Table of effective hole mass and effective electron mass for crystals that contain tellurium

We calculate the effective hole mass and effective electron mass of 8 crystals that contain tellurium. We use r2SCAN+rVV10 and run the calculations in VASP 6.6.1. The table below shows the results. Before these calculations we relax all structures with PBE+D3(BJ). The mean atomic mass is not a calculated result. It follows from the formula alone.

<table>
<tr><th>crystal</th><th>structure</th><th>mean atomic mass (u)</th><th>hole mass (mₑ)</th><th>electron mass (mₑ)</th></tr>
<tr><td>Mo2TeS3</td><td>Imm2</td><td>69</td><td>2.45</td><td>0.6</td></tr>
<tr><td>Sb8Te5S7</td><td>Pm</td><td>92</td><td>0.44</td><td>0.3</td></tr>
<tr><td>ScSbTe2Se</td><td>Cm</td><td>100</td><td>0.40</td><td>0.5</td></tr>
<tr><td>Bi4TeSe4O</td><td>Cm</td><td>130</td><td>0.28</td><td>0.3</td></tr>
<tr><td>In4TeSeS2</td><td>Cm</td><td>91</td><td>0.26</td><td>0.1</td></tr>
<tr><td>Ga6In2TeSe7</td><td>P3m1</td><td>83</td><td>0.22</td><td>0.1</td></tr>
<tr><td>Bi2TeSe2</td><td>R-3m</td><td>141</td><td>0.15</td><td>0.1</td></tr>
<tr><td>BiSbTe2S</td><td>R3m</td><td>124</td><td>0.11</td><td>0.2</td></tr>
</table>

The effective hole mass and the effective electron mass tend to rise together. A larger effective hole mass usually goes with a larger effective electron mass. An exception is In4TeSeS2 against BiSbTe2S: In4TeSeS2 has the larger effective hole mass of the two (0.26 mₑ against 0.11 mₑ), yet its effective electron mass of 0.1 mₑ is smaller than that of BiSbTe2S (0.2 mₑ).